Below are 9 crystals of three elements. Their formation energy and bulk modulus come from PET-OMat-S calculations run in UPET 0.3.1.

```
crystal             formation energy (eV/atom)  bulk modulus (GPa)
Mn3Pt2Re3 (Amm2)                        −0.148                 277
Nb2CrN3 (P-6m2)                         −0.865                 272
Fe3Pt2Re3 (Amm2)                        −0.080                 167
Nb4C3N2 (C2/m)                          −0.433                 149
FeRu2Sn3 (Imma)                         −0.070                 125
Al5Ni2Cu3 (Cm)                          −0.376                 125
Zr3Ta3In4 (Amm2)                         0.131                 117
SnPb4Se5 (I4/mmm)                       −0.539                  43
RbTaBr3 (P6_3/mmc)                      −1.019                  16
```

In this table the formation energy and the bulk modulus show no clear relation. The bulk modulus ranges from 16 GPa for RbTaBr3 up to 277 GPa for Mn3Pt2Re3.